# Table of bulk modulus and mean nearest-neighbour distance for crystals that contain bismuth

This page collects 8 crystals that contain bismuth together with their bulk modulus and mean nearest-neighbour distance, which we calculated with PBEsol using VASP.

```
crystal    structure  bulk modulus (GPa)  mean nearest-neighbour distance (Å)
LiBiF6           R-3               16.00                               2.0203
K2AuBi          Cmcm               16.77                               3.1265
BaLiBi      P6_3/mmc               29.82                               3.1295
Sr6BiSbN2      Fm-3m               49.07                               2.7940
Al8BiAs7        Pmm2               67.56                               2.4744
Li7BiO6           R3               84.73                               1.9308
NiBiSe         P2_13               98.91                               2.5088
PtBiSe         P2_13              107.86                               2.6503
```

In this table the bulk modulus and the mean nearest-neighbour distance show no clear relation to each other.